### Crystals of three elements compared by density and volume per atom

This table gives calculated density and volume per atom of 14 crystals of three elements. The calculations were done with r2SCAN in VASP 6.6.1. The mean atomic mass needs no calculation, since it follows from each formula.

| crystal | structure | density (g/cm³) | mean atomic mass (u) | volume per atom (Å³) |
|---|---|---|---|---|
| CoPt3Si4 | P2_1/m | 11.104 | 94.6 | 14.141 |
| AgAuO | P4/mmm | 11.074 | 106.9 | 16.037 |
| LaZnHg2 | Heusler | 10.443 | 151.4 | 24.069 |
| Cd3HgO4 | Pm-3m | 9.232 | 75.2 | 13.532 |
| SiBi12O20 | I23 | 9.082 | 86.5 | 15.823 |
| HfGeO4 | P4/mmm | 8.797 | 52.5 | 9.913 |
| RbTa2O5 | Cmmm | 8.600 | 65.9 | 12.728 |
| CuPbTe2 | P4/mmm | 7.759 | 131.5 | 28.141 |
| Ni4Si3Ge | R3 | 7.047 | 49.0 | 11.537 |
| MgWO4 | P2/c | 6.914 | 45.4 | 10.893 |
| La3NbO7 | Cmcm | 6.283 | 56.5 | 14.935 |
| YAgO2 | P6_3/mmc | 5.762 | 57.2 | 16.482 |
| SiGe7Sn4 | P3m1 | 5.275 | 84.3 | 26.530 |
| Al2GaN3 | C222 | 4.270 | 27.6 | 10.740 |

No crystal in the table exceeds the volume per atom of CuPbTe2, 28.141 Å³, and none falls below that of HfGeO4, 9.913 Å³. Mean atomic mass and volume per atom mostly change together, with higher mean atomic masses going along with larger volumes per atom. CoPt3Si4 and YAgO2 go against this. CoPt3Si4 has the higher mean atomic mass (94.6 u against 57.2 u), yet its volume per atom, 14.141 Å³, is smaller than that of YAgO2, 16.482 Å³. Averaged over the 8 crystals that contain oxygen, the volume per atom is 13.793 Å³. For the remaining crystals it is 19.193 Å³.